# Results for crystals of space group P4/nmm that contain nitrogen: formation energy and lattice parameter a

Entries: 12 crystals of space group P4/nmm that contain nitrogen. Columns: formation energy and lattice parameter a, as calculated with MACE-MPA-0 in MACE.

```
crystal  formation energy (eV/atom)  a (Å)
CrSbN                         0.485  3.332
Lu2BiN                       −1.300  4.451
SrGeN2                       −0.423  3.836
HfMoN2                       −1.046  3.150
NbCrN                        −0.757  3.074
TiAlN2                       −1.422  2.947
LaNiBN                       −0.995  3.742
TaMoN                        −0.817  3.107
Nb2CN                        −0.739  3.146
ScAlN2                       −1.491  3.120
Zr2CN                        −1.347  3.304
ZrHfN2                       −1.782  3.234
```

Lu2BiN has the largest lattice parameter a (4.451 Å), TiAlN2 the smallest (2.947 Å). This table shows no consistent relation between the formation energy and the lattice parameter a.